In this exercise we work with 20 point defects in crystals that contain zinc, whose maximum shift of a host atom, maximum gap near the Fermi level and outward shift of the neighbours were computed at the r2SCAN+D4 level in the unnamed code.

```
crystal	crystal structure	defect	max. shift of a host atom (Å)	max. gap near the Fermi level (eV)	mean outward shift of neighbours (Å)
MgZnO2	R-3m	O vacancy (next to 6 Mg), cell of 31 atoms	0.0	1.04	0.02
Mg2Zn5O7	R3m	Zn-on-Mg antisite (site 1 of 2), cell of 42 atoms	0.0	1.46	0.01
Ca3Zn2Cu2P4	P-3m1	Ca vacancy (next to 6 Cu and 6 P), cell of 32 atoms	0.1	0.43	-0.01
InGaZnO4	Imma	Zn-on-In antisite, cell of 28 atoms	0.1	1.97	-0.07
KZn2BBr2O3	R32	B vacancy, cell of 35 atoms	0.1	2.79	0.02
MgZnCdO3	P3m1	Cd vacancy, cell of 23 atoms	0.1	2.05	0.10
Mg3ZnO4	Cmmm	Zn vacancy, cell of 31 atoms	0.1	4.35	0.11
Zn3HgS4	P-4m2	Zn vacancy (site 1 of 2), +1.2% biaxial strain in the (001) plane, cell of 31 atoms	0.1	1.62	-0.07
MgZnCdTe3	P3m1	Cd-on-Te antisite (next to 3 Mg and 1 Zn), cell of 24 atoms	0.1	1.01	0.08
Zn3Hg2SeS4	R3m	Se-on-S antisite (next to 1 Hg and 3 Zn), cell of 30 atoms	0.1	0.72	0.09
MgZnSiO4	Imma	Zn vacancy, cell of 27 atoms	0.1	3.49	0.08
Zn3CdTe2SeS	Cm	Se-on-Te antisite, cell of 32 atoms	0.1	1.22	-0.13
Zn2CdTe3	P3m1	Cd-on-Zn antisite (site 1 of 2), cell of 24 atoms	0.2	1.42	0.13
Zn4SeS3	P-43m	S vacancy, cell of 31 atoms	0.3	2.20	-0.32
MgZn3Cd2O6	Cm	O vacancy (site 1 of 6), cell of 35 atoms	0.3	1.85	-0.17
Zn7Te4S3	Imm2	S vacancy (site 2 of 2), cell of 27 atoms	0.6	1.18	-0.04
Zn2Cd2SeS3	P3m1	Se vacancy (next to 4 Cd), cell of 47 atoms	0.6	1.58	-0.56
ZnCd5Se3S3	P3m1	Se vacancy (site 2 of 3), cell of 47 atoms	0.8	1.29	-0.49
MgZn4Te2Se3	Cm	Zn-on-Te antisite (next to 4 Zn), cell of 30 atoms	0.8	0.82	-0.17
Zn3Ga2Se6	R3	Zn vacancy, cell of 43 atoms	1.0	0.93	-0.39
```

No clear connection between maximum shift of a host atom and maximum gap near the Fermi level can be read from these values.